Densities of states near the Fermi level across crystals that contain platinum

Calculated densities of states near the Fermi level for 7 crystals that contain platinum. Method: LDA. Code: VASP. Before these runs, all structures were relaxed with PBE. Not computed: mean atomic mass. It is fixed by the formula.

| crystal | structure | mean atomic mass (u) | DOS within 0.2 eV of the Fermi level (states/eV per atom) |
|---|---|---|---|
| GaPt | P2_13 | 132.4 | 0.2 |
| Ni3PtSi4 | Pm | 60.4 | 0.3 |
| Ga4AgPt | P4/mmm | 97.0 | 0.4 |
| In4AgPt | P4/mmm | 127.0 | 0.4 |
| NiPtTe2 | P-3m1 | 127.2 | 0.6 |
| Zr2CuPt | P4/mmm | 110.3 | 1.0 |
| Nb2CuPt | P4/mmm | 111.1 | 1.1 |

Largest value of density of states near the Fermi level is for Nb2CuPt (1.1 states/eV per atom). Smallest is for GaPt (0.2 states/eV per atom). Sorting by mean atomic mass says little about density of states near the Fermi level here.